Calculated Young's modulus, formation energy and lattice parameter a of crystals of space group P3m1 that contain carbon

The table below lists the Young's modulus, formation energy and lattice parameter a of 12 crystals of space group P3m1 that contain carbon, all calculated with PET-OMAD-S in UPET. Keep in mind that these calculations say nothing about whether every crystal here can be made. Some are known only on paper.

\begin{tabular}{lrrr}
\hline
crystal & Young's modulus (GPa) & formation energy (eV/atom) & a (Å) \\
\hline
Hf2Si4Ge3C3 & 84 & 0.0608 & 3.6780 \\
NbWSi2C4 & 108 & 0.1263 & 3.1451 \\
Si5Ge3PbC3 & 132 & 0.4466 & 3.5572 \\
NbSi4C5 & 174 & -0.0945 & 3.1166 \\
TaNb3Si2C6 & 186 & 0.0445 & 3.2696 \\
HfTa2Si3C6 & 194 & -0.0059 & 3.2565 \\
Ta2V2CN & 244 & -0.7676 & 2.9791 \\
Ti5NbAl2C4 & 276 & -0.8136 & 3.0606 \\
Zr2HfC2N & 387 & -1.3534 & 3.2602 \\
TiTaCN & 391 & -0.9519 & 2.9948 \\
Si7GeC8 & 404 & -0.1830 & 3.0979 \\
Nb2WCN2 & 502 & -0.8995 & 2.9248 \\
\hline
\end{tabular}

The formation energy spans from −1.3534 eV/atom for Zr2HfC2N up to 0.4466 eV/atom for Si5Ge3PbC3. As a rule, though not without exceptions, a crystal with a higher Young's modulus in this table has a lower formation energy. Not every crystal fits, though. Si5Ge3PbC3 has a Young's modulus of 132 GPa against 84 GPa for Hf2Si4Ge3C3, but its formation energy, at 0.4466 eV/atom, is higher than the 0.0608 eV/atom of Hf2Si4Ge3C3. The same happens with Si7GeC8 and Ti5NbAl2C4. Although Si7GeC8 has the higher Young's modulus of the two (404 GPa versus 276 GPa), its formation energy is higher, with −0.1830 eV/atom for Si7GeC8 against −0.8136 eV/atom for Ti5NbAl2C4. Splitting the table helps here: crystals that contain silicon (7 of them) average 0.0564 eV/atom in formation energy, the remaining ones −0.9572 eV/atom.